## Lattice parameter a, effective electron mass and effective hole mass of crystals of space group P-43m

We used VASP 6.6.1 with rSCAN to calculate the lattice parameter a, effective electron mass and effective hole mass of 7 crystals of space group P-43m. The table shows the values.

```
crystal,a (Å),electron mass (mₑ),hole mass (mₑ)
Ti4PdPt3Si4,5.861,0.54,0.752
Al4SbAs3,5.803,0.19,0.233
Ti4PdPt3Sn4,6.181,1.26,0.755
LiPF4,4.281,2.04,5.657
GaB3P4,4.775,0.26,0.241
Al4Sb3As,6.056,0.18,0.203
Ta4Fe4Bi3Sb,6.006,0.38,0.925
```

There is a tendency for the effective hole mass to increase with the effective electron mass. Compare Ti4PdPt3Si4 and Ta4Fe4Bi3Sb. The effective electron mass is 0.54 mₑ for Ti4PdPt3Si4 and 0.38 mₑ for Ta4Fe4Bi3Sb. The effective hole mass of Ti4PdPt3Si4, 0.752 mₑ, is nevertheless smaller than that of Ta4Fe4Bi3Sb, 0.925 mₑ.